# Crystals of the Cu3Au type and their computed lattice parameter a and Young's modulus

Calculations with PET-OMat-S in UPET supply the lattice parameter a and Young's modulus of 15 crystals of the Cu3Au type, and the table collects the results.

```json
[
  {"crystal": "Ni3Si", "a (Å)": 3.500, "Young's modulus (GPa)": 283},
  {"crystal": "ScNi3", "a (Å)": 3.701, "Young's modulus (GPa)": 174},
  {"crystal": "Cu3Pt", "a (Å)": 3.717, "Young's modulus (GPa)": 168},
  {"crystal": "Zn3Ni", "a (Å)": 3.745, "Young's modulus (GPa)": 92},
  {"crystal": "Fe3Au", "a (Å)": 3.770, "Young's modulus (GPa)": 106},
  {"crystal": "NbZn3", "a (Å)": 3.942, "Young's modulus (GPa)": 177},
  {"crystal": "HfIr3", "a (Å)": 3.965, "Young's modulus (GPa)": 394},
  {"crystal": "TiAl3", "a (Å)": 3.979, "Young's modulus (GPa)": 159},
  {"crystal": "ScAl3", "a (Å)": 4.105, "Young's modulus (GPa)": 146},
  {"crystal": "AgAu3", "a (Å)": 4.151, "Young's modulus (GPa)": 50},
  {"crystal": "InAg3", "a (Å)": 4.236, "Young's modulus (GPa)": 35},
  {"crystal": "Ag3Sb", "a (Å)": 4.289, "Young's modulus (GPa)": 64},
  {"crystal": "YSn3", "a (Å)": 4.724, "Young's modulus (GPa)": 43},
  {"crystal": "LaSn3", "a (Å)": 4.817, "Young's modulus (GPa)": 77},
  {"crystal": "AcLa3", "a (Å)": 5.377, "Young's modulus (GPa)": 26}
]
```

- HfIr3 stands out with a Young's modulus of 394 GPa, the highest in the table, while the Young's modulus of AcLa3, at 26 GPa, is the lowest.
- A general trend links the two properties, in that a larger lattice parameter a usually comes with a lower Young's modulus.
- A counterexample is provided by HfIr3, whose lattice parameter a of 3.965 Å is larger than the 3.717 Å of Cu3Pt, while its Young's modulus (394 GPa) is nevertheless higher than the 168 GPa of Cu3Pt.
- A close similarity in lattice parameter a does not guarantee one in Young's modulus. HfIr3 (3.965 Å) and TiAl3 (3.979 Å) are a case in point, with a Young's modulus of 394 GPa and 159 GPa.